For 13 films that contain zinc, we calculated the work function and mean nearest-neighbour distance with PBE, using GPAW 26.7.0. The results are collected in the table below.

| crystal | crystal structure | film | work function (eV) | mean nearest-neighbour distance (Å) |
|---|---|---|---|---|
| ZnO(110) | rock salt | 9.2 Å | 5.216 | 2.06 |
| MgZn2CdO4(010) | Amm2 | 8.0 Å | 4.996 | 1.86 |
| Zn2Si2SbAsP2(11-20) | – | 8 Å, Sb at the surface | 4.747 | 2.34 |
| ZnNi2Cu(110) | Heusler | 4.0 Å | 4.715 | 2.45 |
| ZnCo3Si5(11-20) | P3m1 | 3.8 Å | 4.688 | 2.28 |
| ZnAl(11-20) | R-3m | 4.3 Å | 4.476 | 2.77 |
| ZnInNiSb(11-20) | P3m1 | 4.2 Å | 4.329 | 2.52 |
| Ti2ZnSi(110) | Pmmm | 6.8 Å | 4.267 | 2.70 |
| Mg3Zn5Al2(100) | – | 8 Å, Al at the surface | 4.170 | 2.68 |
| MgZnCd(001) | – | 10 Å, Cd at the surface | 4.102 | 2.92 |
| ZnAl4Ga4Pt(010) | – | 12 Å, Al at the surface | 3.925 | 2.54 |
| MgZn(100) | – | 8 Å, Mg at the surface | 3.486 | 2.76 |
| BaZn2Al2(100) | – | 9 Å, Zn at the surface | 3.317 | 2.82 |

Among these crystals, ZnO(110) has the largest work function, 5.216 eV, and BaZn2Al2(100) the smallest, 3.317 eV. The work function and the mean nearest-neighbour distance broadly move in opposite directions: a larger work function usually goes with a smaller mean nearest-neighbour distance. Compared with ZnAl4Ga4Pt(010), ZnAl(11-20) has a larger work function (4.476 eV versus 3.925 eV) but a mean nearest-neighbour distance that is larger (2.77 Å versus 2.54 Å), contrary to the general tendency. Averaged over the 4 crystals that contain aluminium, the work function is 3.972 eV. For the remaining crystals, the average is 4.505 eV.